Crystals of three elements, with calculated density, formation energy and mean nearest-neighbour distance

For 12 crystals of three elements, the density, formation energy and mean nearest-neighbour distance were calculated with MACE-MPA-0 in MACE and collected in the table below. The mean atomic mass listed for each crystal followed from its formula and was not computed.

\begin{tabular}{lrrrrr}
\hline
crystal & structure & mean atomic mass (u) & density (g/cm³) & formation energy (eV/atom) & mean nearest-neighbour distance (Å) \\
\hline
ZnNi2Pt3 & C2/m & 128.00 & 15.460 & -0.244 & 2.625 \\
AgSn8Sb & C222 & 117.93 & 7.003 & 0.061 & 2.964 \\
LiSbTe2 & C2 & 95.97 & 5.519 & -0.436 & 2.978 \\
ZrTaC2 & R-3m & 74.05 & 10.235 & -0.825 & 2.269 \\
Sr2SCl2 & Ibam & 55.64 & 2.671 & -2.303 & 2.893 \\
Nb2MoN3 & Immm & 53.96 & 8.173 & -0.652 & 2.173 \\
Mn2Fe2N & Cmmm & 47.11 & 7.575 & -0.109 & 1.888 \\
NbAl6Mo & Cmmm & 43.84 & 4.823 & -0.364 & 2.659 \\
TiSnO4 & I-4m2 & 38.43 & 4.895 & -2.439 & 2.002 \\
MgZn4O5 & Imm2 & 36.58 & 4.911 & -1.806 & 1.997 \\
ZrSiO4 & Cmc2\_1 & 30.55 & 2.099 & -3.061 & 1.693 \\
LiTiO2 & I4\_1/amd & 21.70 & 3.971 & -2.754 & 2.065 \\
\hline
\end{tabular}

The highest formation energy was calculated for AgSn8Sb, at 0.061 eV/atom, and the lowest formation energy for ZrSiO4, at -3.061 eV/atom. The crystals with the higher formation energy generally also had the higher mean atomic mass. Compared with LiSbTe2, Mn2Fe2N had a higher formation energy, -0.109 eV/atom against -0.436 eV/atom, but a lower mean atomic mass, 47.11 u against 95.97 u, contrary to the tendency.